**Maximum shift of a host atom and outward shift of the neighbours of point defects in crystals that contain molybdenum**

Calculations with PET-MAD-S 1.6 in UPET 0.3.1 provide the maximum shift of a host atom and outward shift of the neighbours of the 8 point defects in crystals that contain molybdenum compiled below.

```
crystal  crystal structure                                             defect  max. shift of a host atom (Å)  mean outward shift of neighbours (Å)
OsMo3                Pm-3n                Os-on-Mo antisite, cell of 32 atoms                          0.022                                 -0.01
Ir3Mo           Cu3Au type                       Ir vacancy, cell of 31 atoms                          0.072                                 -0.03
MoB4                  Immm                       Mo vacancy, cell of 24 atoms                          0.146                                 -0.07
W3MoN4                  Cm          N vacancy (next to 6 W), cell of 23 atoms                          0.056                                  0.04
AlMo6Si               Pm-3                Mo-on-Al antisite, cell of 32 atoms                          0.019                                  0.01
MoN                WC type                        N vacancy, cell of 35 atoms                          0.057                                  0.03
WMoN2                P-6m2         N vacancy (next to 6 Mo), cell of 31 atoms                          0.089                                 -0.09
Zr3MoC4               R-3m  Mo-on-Zr antisite (site 1 of 2), cell of 32 atoms                          0.251                                 -0.06
```

Crystals with a larger outward shift of the neighbours tend to have a smaller maximum shift of a host atom. Comparing the N vacancy in W3MoN4 with the Mo-on-Al antisite in AlMo6Si gives a counterexample. The outward shift of the neighbours of the N vacancy in W3MoN4 (0.04 Å) exceeds that of the Mo-on-Al antisite in AlMo6Si (0.01 Å), while the maximum shift of a host atom of the N vacancy in W3MoN4 (0.056 Å) is larger than that of the Mo-on-Al antisite in AlMo6Si (0.019 Å).

A similar departure occurs for the N vacancy in MoN and the Os-on-Mo antisite in OsMo3. Although the N vacancy in MoN has the larger outward shift of the neighbours (0.03 Å, compared with -0.01 Å for the Os-on-Mo antisite in OsMo3), the maximum shift of a host atom of the N vacancy in MoN is larger, at 0.057 Å against 0.022 Å. The maximum shift of a host atom ranges from 0.019 Å for the Mo-on-Al antisite in AlMo6Si to 0.251 Å for the Mo-on-Zr antisite in Zr3MoC4.